The effective electron mass and refractive index of crystals that contain thallium

What follows is a table of 12 crystals that contain thallium with their effective electron mass and refractive index, each value calculated with PBEsol in VASP.

```json
[
  {"crystal": "VTl3Se4", "structure": "I-43m", "electron mass (mₑ)": 1.313, "long-wavelength refractive index": 3.180},
  {"crystal": "Y2Tl2TeS3", "structure": "Cm", "electron mass (mₑ)": 1.073, "long-wavelength refractive index": 2.970},
  {"crystal": "Tl3AsO3", "structure": "R3m", "electron mass (mₑ)": 0.577, "long-wavelength refractive index": 2.800},
  {"crystal": "TlI", "structure": "CsCl type", "electron mass (mₑ)": 0.276, "long-wavelength refractive index": 2.776},
  {"crystal": "LaTlS2", "structure": "R-3m", "electron mass (mₑ)": 1.069, "long-wavelength refractive index": 2.696},
  {"crystal": "TlBr", "structure": "CsCl type", "electron mass (mₑ)": 0.176, "long-wavelength refractive index": 2.579},
  {"crystal": "CsRbTl2Cl6", "structure": "F-43m", "electron mass (mₑ)": 0.255, "long-wavelength refractive index": 2.324},
  {"crystal": "KTlO", "structure": "C2/m", "electron mass (mₑ)": 0.385, "long-wavelength refractive index": 2.277},
  {"crystal": "TlCl", "structure": "rock salt", "electron mass (mₑ)": 0.321, "long-wavelength refractive index": 2.160},
  {"crystal": "CsTlSnCl6", "structure": "F-43m", "electron mass (mₑ)": 0.483, "long-wavelength refractive index": 1.863},
  {"crystal": "KTlCl2", "structure": "P-3m1", "electron mass (mₑ)": 0.436, "long-wavelength refractive index": 1.806},
  {"crystal": "Al2TlAgF8", "structure": "I4/mmm", "electron mass (mₑ)": 1.533, "long-wavelength refractive index": 1.655}
]
```

The effective electron mass ranges from 0.176 mₑ for TlBr up to 1.533 mₑ for Al2TlAgF8. As far as this table goes, the refractive index shows no clear dependence on the effective electron mass.